Below are formation energy, density and minimum direct gap of 6 crystals of space group R3c that contain selenium. They come from PBE calculations run in VASP. The mean atomic mass is not a result of the calculations. It follows from the formula.

```
crystal   formation energy (eV/atom)  density (g/cm³)  mean atomic mass (u)  minimum direct gap (eV)
LiNbSe3                       -0.755            4.981                    67                     0.52
YAlSe3                        -1.257            4.739                    71                     1.48
LaGaSe3                       -1.161            4.551                    89                     2.05
Ag3AsSe3                      -0.098            6.022                    91                     1.22
AlBiSe3                       -0.511            6.083                    95                     1.09
Ag3BiSe3                      -0.161            7.109                   110                     1.11
```

The density ranges from 4.551 g/cm³ for LaGaSe3 to 7.109 g/cm³ for Ag3BiSe3. The mean atomic mass and the density tend to rise together. The tendency does not hold for LaGaSe3 and LiNbSe3. LaGaSe3 has a higher mean atomic mass (89 u vs. 67 u). Its density is nonetheless lower (4.551 g/cm³ vs. 4.981 g/cm³). Density equals mean atomic mass divided by volume per atom. For LaGaSe3 the volume per atom is 32.514 Å³. For LiNbSe3 it is 22.455 Å³. This difference makes LaGaSe3 less dense than LiNbSe3, even with its heavier atoms. The volumes here come from PBE. They are usually slightly larger than measured, so the densities are slightly low.